**Computed elastic constant C11, longitudinal speed of sound and formation energy for crystals that contain hafnium**

The 10 crystals that contain hafnium in the table below were treated with PBEsol in Quantum ESPRESSO 7.5, and their calculated elastic constant C11, longitudinal speed of sound and formation energy are listed.

\begin{tabular}{lrrrr}
\hline
crystal & structure & C11 (GPa) & longitudinal speed of sound (km/s) & formation energy (eV/atom) \\
\hline
ZrHfO4 & I-4m2 & 351 & 6.12 & -3.54 \\
Ba2HfTiO6 & P4mm & 315 & 6.28 & -3.35 \\
SrHfSe3 & cubic perovskite & 137 & 4.25 & -1.43 \\
HfSiS & P4/nmm & 274 & 5.92 & -1.27 \\
HfTiS4 & I-4 & 19 & 2.36 & -1.14 \\
HfSi5N8 & R-3m & 555 & 9.66 & -1.07 \\
HfC & rock salt & 545 & 6.27 & -1.02 \\
HfIrSb & half-Heusler & 261 & 4.52 & -0.91 \\
HfTa3C4 & Pm-3m & 745 & 6.69 & -0.78 \\
HfCoSi & half-Heusler & 269 & 5.01 & -0.61 \\
\hline
\end{tabular}

Of the crystals considered, HfTa3C4 has the highest elastic constant C11, at 745 GPa, whereas HfTiS4, at 19 GPa, has the lowest. Crystals with a higher longitudinal speed of sound generally have a higher elastic constant C11 as well. This tendency is not without exceptions. Ba2HfTiO6 has a higher longitudinal speed of sound than ZrHfO4 (6.28 km/s against 6.12 km/s), yet its elastic constant C11 is lower (315 GPa against 351 GPa).